# Formation energy and mean nearest-neighbour distance in crystals that contain bismuth

Below you find the formation energy and mean nearest-neighbour distance of 6 crystals that contain bismuth. None of these values were measured. They were calculated with PBE in VASP. The mean atomic mass was not computed by the program. It is simply worked out from the formula.

```
crystal	structure	mean atomic mass (u)	formation energy (eV/atom)	mean nearest-neighbour distance (Å)
AlGa3Bi2As2	P3m1	100.49	-0.11	2.58
InBiO2	P6_3/mmc	88.95	-0.90	2.33
Bi4AsBrO4	C2/m	105.47	-0.91	2.44
GaPb2BiO6	Fm-3m	78.91	-1.09	2.19
MnFeBi2O6	R3	62.47	-1.33	2.03
K2BiSbO6	R3	50.49	-1.42	2.17
```

- A pattern appears when we sort by mean atomic mass. As the mean atomic mass becomes higher, the mean nearest-neighbour distance mostly becomes larger. Some crystals may break the pattern.
- Be careful with this trend. For Bi4AsBrO4, the mean atomic mass is 105.47 u and the mean nearest-neighbour distance is 2.44 Å. For AlGa3Bi2As2, the mean atomic mass is 100.49 u and the mean nearest-neighbour distance is 2.58 Å. Here the higher mean atomic mass comes with a mean nearest-neighbour distance that is smaller.
- The mean nearest-neighbour distance is largest for AlGa3Bi2As2. Its value is 2.58 Å. The mean nearest-neighbour distance is smallest for MnFeBi2O6. Its value is 2.03 Å.